Below are the densities of states near the Fermi level of 7 crystals of four elements. The calculations used PBEsol as implemented in FLEUR. Before the calculations, each structure was relaxed using PBE. No calculation is needed for the mean atomic mass, since the formula determines it.

```
crystal     structure  DOS within 0.2 eV of the Fermi level (states/eV per atom)  mean atomic mass (u)
YNbZnPt            Pm                                                        0.9                 110.6
ZrHfNiP        P2_1/m                                                        0.7                  89.8
NaScNb2O6      P4/mmm                                                        0.5                  35.0
K2FeAgH6       P4/mmm                                                        0.5                  24.8
KNb2BiO6       P4/mmm                                                        0.4                  53.0
NiPt2IrGe2      P-4m2                                                        0.4                 131.1
Al4NiRhRu2       R-3m                                                        0.2                  59.0
```

The density of states near the Fermi level is highest for YNbZnPt, at 0.9 states/eV per atom, and lowest for Al4NiRhRu2, at 0.2 states/eV per atom. Sorting the rows by mean atomic mass leaves the density of states near the Fermi level without any recognisable pattern.